All 15 films that contain boron in the table were calculated in GPAW with PBEsol, and the mean nearest-neighbour distance, ionisation energy, minimum direct gap and surface energy given are the resulting values.

```json
[
  {"crystal": "CsBSe3(001)", "crystal structure": "P2_1/c", "film": "11.8 Å", "mean nearest-neighbour distance (Å)": 2.339, "ionisation energy (eV)": 4.632, "minimum direct gap (eV)": 1.534, "surface energy (J/m²)": 0.299},
  {"crystal": "B3BiSbAs(11-20)", "crystal structure": "P3m1", "film": "3.7 Å", "mean nearest-neighbour distance (Å)": 2.094, "ionisation energy (eV)": 4.887, "minimum direct gap (eV)": 1.182, "surface energy (J/m²)": 0.877},
  {"crystal": "GaBSbAs(11-20)", "crystal structure": "R3m", "film": "7.7 Å", "mean nearest-neighbour distance (Å)": 2.190, "ionisation energy (eV)": 4.890, "minimum direct gap (eV)": 0.928, "surface energy (J/m²)": 0.774},
  {"crystal": "AlBSbN(11-20)", "crystal structure": "P3m1", "film": "3.4 Å", "mean nearest-neighbour distance (Å)": 1.717, "ionisation energy (eV)": 4.904, "minimum direct gap (eV)": 1.712, "surface energy (J/m²)": 0.402},
  {"crystal": "B2SbAs(11-20)", "crystal structure": "R3m", "film": "7.1 Å", "mean nearest-neighbour distance (Å)": 2.083, "ionisation energy (eV)": 4.999, "minimum direct gap (eV)": 0.736, "surface energy (J/m²)": 1.377},
  {"crystal": "BP(10-10)", "crystal structure": "wurtzite", "film": "11.0 Å", "mean nearest-neighbour distance (Å)": 1.913, "ionisation energy (eV)": 5.000, "minimum direct gap (eV)": 1.400, "surface energy (J/m²)": 1.675},
  {"crystal": "Al2BAs3(11-20)", "crystal structure": "P3m1", "film": "9.5 Å", "mean nearest-neighbour distance (Å)": 2.245, "ionisation energy (eV)": 5.015, "minimum direct gap (eV)": 0.732, "surface energy (J/m²)": 0.601},
  {"crystal": "AlB2Sb2As(11-20)", "crystal structure": "P3m1", "film": "3.8 Å", "mean nearest-neighbour distance (Å)": 2.159, "ionisation energy (eV)": 5.138, "minimum direct gap (eV)": 1.212, "surface energy (J/m²)": 0.810},
  {"crystal": "AlB3As2P2(010)", "crystal structure": "Cm", "film": "6.8 Å", "mean nearest-neighbour distance (Å)": 2.026, "ionisation energy (eV)": 5.194, "minimum direct gap (eV)": 0.679, "surface energy (J/m²)": 1.027},
  {"crystal": "GaCu2BSe4(100)", "crystal structure": "I-4", "film": "10.8 Å", "mean nearest-neighbour distance (Å)": 2.166, "ionisation energy (eV)": 5.328, "minimum direct gap (eV)": 0.400, "surface energy (J/m²)": 0.888},
  {"crystal": "InB2P3(100)", "crystal structure": "Imm2", "film": "3.4 Å", "mean nearest-neighbour distance (Å)": 1.986, "ionisation energy (eV)": 5.508, "minimum direct gap (eV)": 1.613, "surface energy (J/m²)": 0.795},
  {"crystal": "GaBAs2(11-20)", "crystal structure": "R3m", "film": "3.7 Å", "mean nearest-neighbour distance (Å)": 2.099, "ionisation energy (eV)": 5.516, "minimum direct gap (eV)": 1.421, "surface energy (J/m²)": 0.488},
  {"crystal": "BPS4(100)", "crystal structure": "I-4", "film": "10.6 Å", "mean nearest-neighbour distance (Å)": 1.939, "ionisation energy (eV)": 5.579, "minimum direct gap (eV)": 2.255, "surface energy (J/m²)": 0.588},
  {"crystal": "AlBP2(11-20)", "crystal structure": "R3m", "film": "3.5 Å", "mean nearest-neighbour distance (Å)": 1.982, "ionisation energy (eV)": 5.694, "minimum direct gap (eV)": 1.564, "surface energy (J/m²)": 0.640},
  {"crystal": "NaBF4(001)", "crystal structure": "Cmcm", "film": "13.7 Å", "mean nearest-neighbour distance (Å)": 1.558, "ionisation energy (eV)": 9.237, "minimum direct gap (eV)": 7.971, "surface energy (J/m²)": 0.123}
]
```

In this set, GaCu2BSe4(100) has the smallest minimum direct gap, at 0.400 eV, and NaBF4(001) the largest minimum direct gap, at 7.971 eV. Crystals with a higher surface energy mostly show a smaller minimum direct gap, with some exceptions.

This does not hold for BP(10-10) and Al2BAs3(11-20). The surface energy of BP(10-10) is higher (1.675 J/m² against 0.601 J/m²), but its minimum direct gap of 1.400 eV is larger than the 0.732 eV of Al2BAs3(11-20). The same happens with InB2P3(100) and GaBAs2(11-20): InB2P3(100) has the higher surface energy (0.795 J/m² vs 0.488 J/m²), while its minimum direct gap (1.613 eV) is larger than that of GaBAs2(11-20) (1.421 eV).